The table below lists the volume per atom, formation energy, band gap on the k-point mesh and maximum atomic spin moment of 11 crystals of four elements, as calculated with PBE+U in VASP 6.6.1. Zero stands for any gap under 0.1 eV.

| crystal | structure | volume per atom (Å³) | formation energy (eV/atom) | gap on the k-point mesh (eV) | max. spin moment of an atom (μB) |
|---|---|---|---|---|---|
| Gd3Ni2CuPb12 | P-62m | 27.3 | -0.04 | 0.00 | 7.0 |
| GdAlGa6In3 | R-3c | 22.9 | -0.02 | 0.00 | 7.0 |
| Gd2AgRuO6 | P2_1/c | 13.4 | -2.48 | 0.53 | 6.8 |
| Mn2Cu2OF6 | Fd-3m | 12.5 | -2.05 | 0.00 | 4.5 |
| Ca2MnRuO6 | P2_1/c | 11.6 | -2.43 | 0.00 | 3.8 |
| K2FeSi2O6 | C222_1 | 15.6 | -2.68 | 2.67 | 3.7 |
| MnCdSiO5 | C2/c | 11.4 | -2.24 | 0.84 | 3.1 |
| VIn6Ge2O9 | I4/mmm | 15.8 | -1.50 | 0.00 | 2.6 |
| Sr3HfCr2O9 | C2/m | 12.4 | -3.00 | 0.55 | 2.1 |
| VAgSbO4 | P4_322 | 13.8 | -1.53 | 0.23 | 1.9 |
| Ca2VCuF10 | P-1 | 16.0 | -3.31 | 1.51 | 1.0 |

- The table showed a tendency for the band gap on the k-point mesh to be smaller in crystals where the formation energy was higher.
- One exception was VAgSbO4, whose formation energy of -1.53 eV/atom was higher than the -2.43 eV/atom of Ca2MnRuO6, while its band gap on the k-point mesh, 0.23 eV, was larger than that of Ca2MnRuO6, 0.00 eV.
- MnCdSiO5 and Gd2AgRuO6 formed another exception. Even though MnCdSiO5 showed a higher formation energy than Gd2AgRuO6 (-2.24 eV/atom and -2.48 eV/atom), the band gap on the k-point mesh calculated for MnCdSiO5, 0.84 eV, was larger than the 0.53 eV calculated for Gd2AgRuO6.